Listed here are the formation energy, mean nearest-neighbour distance and density of 17 crystals that contain selenium. All values were obtained from PBEsol calculations run in VASP 6.6.1.

```
crystal             formation energy (eV/atom)  mean nearest-neighbour distance (Å)  density (g/cm³)
Li4H4SeSO10 (P1)                        -1.571                               1.4696             2.35
Mg4Se3S (Cc)                            -1.266                               2.5088             3.02
Mg5TeSeS3 (Cm)                          -1.259                               2.5651             3.59
Ca4Te3Se (P-4m2)                        -1.468                               2.9453             3.64
Ge8Se5S3 (C2/m)                         -0.260                               2.7179             5.40
AlInSe3 (R32)                           -0.623                               2.5893             5.50
Cd4TeSe2S (Pmm2)                        -0.511                               2.6273             5.54
Mn3HgTe2SeS (P3m1)                      -0.078                               2.5420             5.58
Zn5PbTe3Se3 (P3m1)                      -0.429                               2.5537             5.88
Y2Nb2SeSN4 (P3m1)                       -1.461                               2.1974             5.91
InSe (I4/mcm)                           -0.413                               2.8068             6.08
TaCu3Se3S (R3m)                         -0.520                               2.3551             6.19
LiAgSe (P4/nmm)                         -0.560                               2.5947             6.21
WSb2Se6 (Aea2)                          -0.056                               2.4841             6.31
SnBiSbSe4 (I-4m2)                       -0.264                               2.8760             6.50
Pd4Se3O (I-42m)                         -0.262                               2.2330             7.66
Pb7TeSe6 (C2/m)                         -0.511                               3.0561             8.37
```

Within this table, mean nearest-neighbour distance cannot be predicted from density in any evident way. The smallest mean nearest-neighbour distance is obtained for Li4H4SeSO10 (1.4696 Å) and the largest mean nearest-neighbour distance for Pb7TeSe6 (3.0561 Å).